Calculated values: degree of spin polarisation near the Fermi level, Fermi velocity and net spin moment per atom of crystals with the Heusler structure

Calculations with PW91, performed in FLEUR, provide the degree of spin polarisation near the Fermi level, Fermi velocity and net spin moment per atom of the 7 crystals with the Heusler structure shown below. Structural relaxation preceded the calculations and was carried out with PBE.

| crystal | degree of spin polarisation (%) | mean Fermi velocity (×10⁵ m/s) | net moment per atom (μB) |
|---|---|---|---|
| MnCo2Ge | 97 | 4.994 | 1.25 |
| TmYAg2 | 81 | 1.073 | 0.32 |
| MnGaCo2 | 70 | 1.936 | 1.03 |
| VCo2Ge | 70 | 1.825 | 0.75 |
| Li2MnSn | 44 | 4.994 | 1.08 |
| ZnCo2Ge | 41 | 2.869 | 0.10 |
| MnInNi2 | 34 | 4.660 | 1.06 |

Crystals with a larger net spin moment per atom generally have a higher Fermi velocity as well. The tendency does not hold for VCo2Ge and ZnCo2Ge: VCo2Ge has the larger net spin moment per atom of the two, 0.75 μB against 0.10 μB, but its Fermi velocity, 1.825 ×10⁵ m/s, is lower than that of ZnCo2Ge, 2.869 ×10⁵ m/s. The 4 crystals that contain manganese have a mean net spin moment per atom of 1.10 μB, compared with 0.39 μB for the rest. The largest net spin moment per atom belongs to MnCo2Ge (1.25 μB), the smallest to ZnCo2Ge (0.10 μB).